Calculated ionisation energy, electron affinity and minimum direct gap across films with (001) faces

For 6 films with (001) faces, the table gives the ionisation energy, electron affinity and minimum direct gap that the unnamed code yields at the r2SCAN level.

```
crystal	crystal structure	film	ionisation energy (eV)	electron affinity (eV)	minimum direct gap (eV)
RuP4(001)	P-1	18.6 Å	5.234	4.622	0.661
SiGe(001)	C2/c	9.6 Å, H-capped	4.483	3.807	0.675
Si(001)	Cmcm	6.3 Å, H-capped	4.639	3.690	0.976
LaBiO4(001)	C2/c	10.3 Å	5.933	4.807	1.180
Ge(001)	diamond	8.6 Å, H-capped	4.944	3.333	1.611
LiBr(001)	rock salt	16.5 Å	6.922	1.170	5.769
```

Where the electron affinity is larger, the minimum direct gap is usually smaller. LaBiO4(001) and SiGe(001) run against this tendency: LaBiO4(001) has the larger electron affinity of the two (4.807 eV against 3.807 eV), yet its minimum direct gap, 1.180 eV, is larger than that of SiGe(001), 0.675 eV. The electron affinity reaches its maximum for LaBiO4(001) (4.807 eV) and its minimum for LiBr(001) (1.170 eV).